# Comparing mean nearest-neighbour distance, formation energy and Fermi velocity across crystals of space group Pmm2

The table lists the mean nearest-neighbour distance, formation energy and Fermi velocity of 16 crystals of space group Pmm2. All values were calculated with LDA in Quantum ESPRESSO 7.5.

<table>
<tr><th>crystal</th><th>mean nearest-neighbour distance (Å)</th><th>formation energy (eV/atom)</th><th>mean Fermi velocity (×10⁵ m/s)</th></tr>
<tr><td>La2ScV</td><td>3.09</td><td>0.51</td><td>2.131</td></tr>
<tr><td>La2ScTa</td><td>3.13</td><td>0.42</td><td>2.563</td></tr>
<tr><td>La2ScNb</td><td>3.14</td><td>0.37</td><td>2.581</td></tr>
<tr><td>La2ScTi</td><td>3.12</td><td>0.29</td><td>1.728</td></tr>
<tr><td>Y2ScNb</td><td>3.15</td><td>0.26</td><td>2.392</td></tr>
<tr><td>La2ScHf</td><td>3.21</td><td>0.22</td><td>2.042</td></tr>
<tr><td>In3Sb</td><td>3.10</td><td>0.04</td><td>7.734</td></tr>
<tr><td>WMoSiC</td><td>2.26</td><td>-0.02</td><td>4.070</td></tr>
<tr><td>CdNiPd2</td><td>2.66</td><td>-0.07</td><td>2.727</td></tr>
<tr><td>RuWN2</td><td>2.10</td><td>-0.09</td><td>3.131</td></tr>
<tr><td>WMoSiGe</td><td>2.51</td><td>-0.12</td><td>4.249</td></tr>
<tr><td>ZnNiPd2</td><td>2.58</td><td>-0.19</td><td>2.687</td></tr>
<tr><td>GaNiPd2</td><td>2.58</td><td>-0.32</td><td>2.783</td></tr>
<tr><td>CrMoN2</td><td>2.06</td><td>-0.82</td><td>3.693</td></tr>
<tr><td>VWN2</td><td>2.09</td><td>-1.13</td><td>4.074</td></tr>
<tr><td>NbMoN2</td><td>2.17</td><td>-1.18</td><td>4.675</td></tr>
</table>

Crystals with a higher formation energy mostly have a larger mean nearest-neighbour distance as well. This is a trend, not a strict rule. La2ScV and La2ScHf go against this trend. The formation energy of La2ScV is higher (0.51 eV/atom against 0.22 eV/atom). But its mean nearest-neighbour distance is smaller (3.09 Å against 3.21 Å). RuWN2 and GaNiPd2 do not follow the trend either. The mean nearest-neighbour distance of RuWN2 (2.10 Å) is smaller than the mean nearest-neighbour distance of GaNiPd2 (2.58 Å). This is even though the formation energy of RuWN2 (-0.09 eV/atom) is higher than that of GaNiPd2 (-0.32 eV/atom).